Calculated values of bulk modulus, Young's modulus, Debye temperature and mean nearest-neighbour distance are tabulated for 11 crystals that contain vanadium. The method is PET-OMat-S and the program UPET.

| crystal | bulk modulus (GPa) | Young's modulus (GPa) | elastic Debye temperature (K) | mean nearest-neighbour distance (Å) |
|---|---|---|---|---|
| Ti4VC5 (R-3m) | 254.0 | 418 | 891.0 | 2.14 |
| HfVCN (R3m) | 247.1 | 367 | 575.5 | 2.16 |
| Zr2Hf2VN5 (R-3m) | 238.4 | 342 | 551.8 | 2.23 |
| TaVMo2P4 (Pmm2) | 190.5 | 304 | 537.1 | 2.45 |
| ScVSi2 (Pmc2_1) | 126.3 | 203 | 593.6 | 2.49 |
| VWO4 (Pnc2) | 185.9 | 172 | 442.1 | 1.99 |
| Ti2V2Si3Ge (Pmmm) | 141.6 | 133 | 426.6 | 2.55 |
| NbVSi2 (R-3m) | 152.2 | 132 | 406.5 | 2.48 |
| HfVGe2 (R-3m) | 130.7 | 91 | 250.3 | 2.57 |
| Na2VF6 (P-31m) | 42.0 | 57 | 387.8 | 1.99 |
| Na4VO4 (I-4) | 34.0 | 42 | 352.8 | 2.01 |

At 418 GPa, the Young's modulus of Ti4VC5 is the highest in the table. That of Na4VO4, 42 GPa, is the lowest. Where the Debye temperature is higher, the Young's modulus is mostly higher too. ScVSi2 and Zr2Hf2VN5 go against this: ScVSi2 has the higher Debye temperature (593.6 K against 551.8 K), yet its Young's modulus is lower (203 GPa against 342 GPa).